Each row is one of 18 aluminium-doped crystals. The change in volume per atom and distance to the site's neighbours come from calculations with PET-OMAD-S. The program was UPET 0.3.1.

\begin{tabular}{lrrrr}
\hline
crystal & crystal structure & defect & change in volume (\%) & mean distance to neighbours (Å) \\
\hline
MgZnO2 & C2 & Al-doped, cell of 36 atoms & -0.061 & 1.808 \\
Si4Ge2SnC3 & R3m & Al-doped, cell of 30 atoms & -0.097 & 1.954 \\
Sc2O3 & R-3c & Al-doped, cell of 40 atoms & -1.644 & 1.982 \\
ScN & rock salt & Al-doped, cell of 32 atoms & -1.472 & 2.173 \\
MgZn2CdS4 & P3m1 & Al-doped, cell of 32 atoms & -1.267 & 2.285 \\
Be3P2 & Ia-3 & Al-doped, cell of 40 atoms & 1.860 & 2.325 \\
SrCaZn4P4 & C2/m & Al-doped, cell of 30 atoms & 0.232 & 2.392 \\
CaSi2 & R-3m & Al-doped, cell of 24 atoms & 1.207 & 2.397 \\
Si5Ge7 & R3 & Al-doped, cell of 24 atoms & 1.032 & 2.442 \\
SnPb2S3 & P2\_1/m & Al-doped, cell of 24 atoms & -2.465 & 2.495 \\
Mg2Zn2AgAu & P-6m2 & Al-doped, cell of 36 atoms & 0.327 & 2.536 \\
Ni6Pt2Si3Ge & Pm & Al-doped, cell of 24 atoms & -0.658 & 2.559 \\
CaRu4Sn6 & I-42m & Al-doped, cell of 33 atoms & -0.808 & 2.620 \\
Pt4Si3Ge & Pm & Al-doped, cell of 32 atoms & 0.109 & 2.650 \\
NbZn3 & Cu3Au type & Al-doped, cell of 32 atoms & 0.163 & 2.754 \\
Li4Ag2PbBi & R3m & Al-doped, cell of 32 atoms & 0.969 & 2.852 \\
Ti2GaN & P6\_3/mmc & Al-doped, cell of 32 atoms & 0.222 & 2.873 \\
CdPbTe2 & R-3m & Al-doped, cell of 28 atoms & -2.119 & 2.900 \\
\hline
\end{tabular}

The distance to the site's neighbours ranges from 1.808 Å for Al-doped MgZnO2 to 2.900 Å for Al-doped CdPbTe2. There is no clear link between change in volume per atom and distance to the site's neighbours in this table. 3 crystals in the table contain lead. Their mean distance to the site's neighbours is 2.749 Å. The rest average 2.383 Å.